# Calculated shear modulus, formation energy and elastic constant C44 for crystals of space group P3m1 that contain carbon

Here we report the shear modulus, formation energy and elastic constant C44 for 8 crystals of space group P3m1 that contain carbon, all calculated with SevenNet-l3i5 using SevenNet 0.13.0.

| crystal | shear modulus (GPa) | formation energy (eV/atom) | C44 (GPa) |
|---|---|---|---|
| Si7GeC8 | 125 | −0.18 | 106.1 |
| Si7SnC8 | 116 | −0.06 | 99.3 |
| Hf3Nb3Al2C4 | 84 | −0.71 | 78.7 |
| Ti3Al2Mo3C4 | 79 | −0.51 | 76.9 |
| Ti3V3Al2C4 | 80 | −0.69 | 71.4 |
| HfSi7C8 | 84 | −0.19 | 45.4 |
| Si7Ge4PbC4 | 23 | 0.39 | 20.0 |
| Si2SnPbC2 | 17 | 0.44 | 3.2 |

The table's highest elastic constant C44 belongs to Si7GeC8 (106.1 GPa), its lowest to Si2SnPbC2 (3.2 GPa). As a rule, though not without exceptions, the elastic constant C44 is higher where the shear modulus is higher. The tendency does not hold for HfSi7C8 and Ti3Al2Mo3C4. Although HfSi7C8 has a higher shear modulus (84 GPa, against 79 GPa for Ti3Al2Mo3C4), its elastic constant C44 of 45.4 GPa is lower than the 76.9 GPa of Ti3Al2Mo3C4.